This table lists the effective hole mass and band gap of 12 crystals that contain germanium, as calculated with PBE in CP2K. The crystal structures had been relaxed with rev-vdW-DF2 before these calculations.

```
crystal     structure  hole mass (mₑ)  band gap (eV)
GeSnI2Br2         R3m            2.01            1.8
ZnCdGe2O4          Cm            0.78            1.1
Ge3SnS4            Pm            0.44            1.0
Ge3SnO4            Pm            0.58            0.9
GeSnS2         Pmc2_1            0.71            0.9
SrGeS2         Pmc2_1            0.45            0.9
GeSnS2         Pmn2_1            0.32            0.8
Y2Ge2O5         P-3m1            1.54            0.6
Ge3SnSe4           Pm            0.41            0.6
YGe2SbTe5        P3m1            0.16            0.5
GeBi2Te4         R-3m            0.08            0.5
ScGe2SbTe5       P3m1            0.12            0.4
```

The largest effective hole mass in the table belongs to GeSnI2Br2 (2.01 mₑ), the smallest to GeBi2Te4 (0.08 mₑ). Where the band gap is larger, the effective hole mass tends to be larger too. Compared with Y2Ge2O5, Ge3SnS4 has the larger band gap (1.0 eV against 0.6 eV), yet its effective hole mass, at 0.44 mₑ against 1.54 mₑ, is smaller. Effective hole mass falls at each step along Ge3SnO4 0.58 mₑ, Ge3SnS4 0.44 mₑ, Ge3SnSe4 0.41 mₑ, where one element moves down its group.